**Volume per atom, Debye temperature and effective hole mass of crystals of space group I-42m, a worked exercise**

Consider the following 12 crystals of space group I-42m. Their volume per atom, Debye temperature and effective hole mass were calculated using the unnamed plane-wave code at the r2SCAN level, and the results are given in the table.

\begin{tabular}{lrrr}
\hline
crystal & volume per atom (Å³) & elastic Debye temperature (K) & hole mass (mₑ) \\
\hline
Ca2AlAgTe4 & 37.3 & 102.07 & 2.18 \\
K2AlInTe4 & 34.0 & 170.79 & 0.65 \\
Ca2GaAgSe4 & 30.0 & 128.43 & 2.14 \\
Zn2AlAgTe4 & 29.6 & 212.66 & 0.29 \\
K2NaSbS4 & 26.9 & 184.05 & 1.45 \\
Al4GeSb2Se & 26.6 & 323.79 & 0.24 \\
Ga4GeSb2Se & 26.3 & 282.39 & 0.07 \\
Li2HgSiSe4 & 24.0 & 212.65 & 1.31 \\
Zn4TeSe2S & 23.2 & 280.64 & 0.33 \\
ZnGa2SiAs4 & 22.1 & 364.87 & 0.19 \\
GaCd2CuS4 & 21.8 & 274.17 & 0.64 \\
Zr2GeSnO8 & 10.9 & 517.63 & 2.07 \\
\hline
\end{tabular}

As a general tendency, where the volume per atom is larger, the Debye temperature is lower. This does not hold for every pair. Although the volume per atom of Al4GeSb2Se (26.6 Å³) is larger than that of GaCd2CuS4 (21.8 Å³), the Debye temperature of Al4GeSb2Se is higher: 323.79 K against 274.17 K. Looking down the Debye temperature column, the values run from 102.07 K for Ca2AlAgTe4 up to 517.63 K for Zr2GeSnO8.